I ran r2SCAN+D3(BJ) calculations in VASP for 8 crystals that contain tellurium, and the table collects the resulting density of states near the Fermi level and mean nearest-neighbour distance.

| crystal | DOS within 0.2 eV of the Fermi level (states/eV per atom) | mean nearest-neighbour distance (Å) |
|---|---|---|
| Ti3TeSe5 (P3m1) | 0.25 | 2.5688 |
| Re2TeSeS2 (P3m1) | 0.76 | 2.4594 |
| HfWTeS3 (P3m1) | 0.40 | 2.5272 |
| AsTe (rock salt) | 0.48 | 2.9293 |
| Sb2Te3 (C2/c) | 0.30 | 2.9298 |
| ZrTeSe2 (Pm) | 0.12 | 2.6374 |
| NbTe2 (CdI2 type) | 0.63 | 2.7955 |
| TaTeS (P-6m2) | 1.01 | 2.6355 |

The density of states near the Fermi level tells me little about the mean nearest-neighbour distance here. The two do not seem to be related in any clear way. TaTeS has the highest density of states near the Fermi level here (1.01 states/eV per atom), while ZrTeSe2 sits at the other end with 0.12 states/eV per atom.